### Maximum gap near the Fermi level, distance to the site's neighbours, change in volume per atom and maximum atomic spin moment of point defects in crystals that contain oxygen

Each of the 10 point defects in crystals that contain oxygen in this table has its maximum gap near the Fermi level, distance to the site's neighbours, change in volume per atom and maximum atomic spin moment from a PBEsol calculation run in VASP.

```
crystal   crystal structure                      defect  max. gap near the Fermi level (eV)  mean distance to neighbours (Å)  change in volume (%)  max. spin moment of an atom (μB)
Al3InO6                  R3  Er-doped, cell of 40 atoms                                 2.0                            2.244                 0.370                               2.9
LiTaO3                  R3c                     4.17% N                                 2.2                            2.124                 0.546                               0.5
MgTiB2O6                R-3                    14.3% Cu                                 1.7                            2.110                -0.228                               0.6
KAlSiO4                P31c  In-doped, cell of 42 atoms                                 4.0                            2.009                 4.446                               0.1
SrSnO3                  R-3  Al-doped, cell of 30 atoms                                 2.8                            1.970                -2.333                               0.1
Mg2Zn3O5               Imm2  Ni-doped, cell of 30 atoms                                 0.6                            1.966                -0.296                               1.5
LuYTa2O8                 C2  Mo-doped, cell of 24 atoms                                 2.5                            1.880                -0.227                               0.8
KAlGeO4                P31c  Ga-doped, cell of 42 atoms                                 3.7                            1.831                 0.847                               0.1
Si3SnO8                  C2  Ga-doped, cell of 24 atoms                                 3.2                            1.815                 2.411                               0.1
SiO2                   C2/c                     12.5% N                                 4.1                            1.681                 3.494                               0.5
```

The largest maximum gap near the Fermi level in the table belongs to SiO2 with 12.5% N, at 4.1 eV, and the smallest maximum gap near the Fermi level to Ni-doped Mg2Zn3O5, at 0.6 eV. Crystals with a larger maximum gap near the Fermi level tend to have a larger change in volume per atom as well. Al-doped SrSnO3 and Er-doped Al3InO6 do not fit the pattern. The maximum gap near the Fermi level of Al-doped SrSnO3, 2.8 eV, is larger than that of Er-doped Al3InO6, 2.0 eV, but its change in volume per atom is smaller: -2.333 % versus 0.370 %.